### Calculated gap between filled and empty levels and defect formation energy of point defects in crystals that contain zirconium

Calculations with r2SCAN+D3(BJ) in VASP provided the gap between filled and empty levels and defect formation energy for the 9 point defects in crystals that contain zirconium in the following table.

| crystal | crystal structure | defect | gap between filled and empty levels (eV) | defect formation energy (eV) |
|---|---|---|---|---|
| ZrSe2 | CdI2 type | Cu interstitial, cell of 28 atoms | 0.000 | 0.355 |
| Zr2TiSe4S2 | P3m1 | F interstitial, cell of 37 atoms | 0.000 | -1.873 |
| ZrSeS | P3m1 | S-on-Se antisite (site 1 of 3), cell of 36 atoms | 0.676 | -0.459 |
| ZrI2Cl2 | P2/c | Cl vacancy, cell of 29 atoms | 0.533 | 3.989 |
| ZrHf2Se3S3 | P3m1 | Zr-on-Hf antisite (site 1 of 2), cell of 36 atoms | 0.902 | 0.018 |
| Zr2Hf3Se7S3 | P3m1 | Se-on-S antisite (site 3 of 3), cell of 45 atoms | 0.558 | 0.470 |
| ZrHfSe2S2 | Pm | S-on-Se antisite (next to 2 Hf and 1 Zr), cell of 24 atoms | 0.996 | -0.459 |
| ZrHf2Se6 | C2/m | Zr-on-Hf antisite, cell of 27 atoms | 0.704 | -0.041 |
| ZrHf2Se2S4 | C2/m | Zr interstitial, cell of 28 atoms | 0.000 | -1.557 |

The gap between filled and empty levels and the defect formation energy show no clear relation in this table.

The defects are neutral, and their energies are for atoms exchanged with the pure elements.